**Computed electron affinity, band gap and ionisation energy of sheets that contain lead**

Calculations with r2SCAN in VASP 6.6.1 gave the electron affinity, band gap and ionisation energy of 8 sheets that contain lead, which are listed in the table. All crystal structures came from an earlier relaxation with rev-vdW-DF2.

| crystal | form | electron affinity (eV) | band gap (eV) | ionisation energy (eV) |
|---|---|---|---|---|
| PbBr2 | parallel, Br over Br | 4.10 | 3.2 | 7.26 |
| PbCl2 | parallel, Cl over Pb | 4.13 | 3.5 | 7.61 |
| PbSeO3 | 2 layers | 2.43 | 3.7 | 6.10 |
| SnPbO2 | single layer | 1.94 | 3.0 | 4.86 |
| Pb3SO6 | 2 layers | 3.52 | 3.2 | 6.74 |
| PbO | 3 layers | 2.32 | 2.0 | 4.36 |
| PbSb2Te4 | single layer | 4.21 | 1.0 | 5.24 |
| PbSe | 3 layers | 3.26 | 1.3 | 4.59 |

Where the ionisation energy was higher, the band gap was mostly larger too. Not every pair followed it. PbBr2 had a higher ionisation energy than PbSeO3 (7.26 eV against 6.10 eV), but a band gap of 3.2 eV, which was smaller than the 3.7 eV of PbSeO3.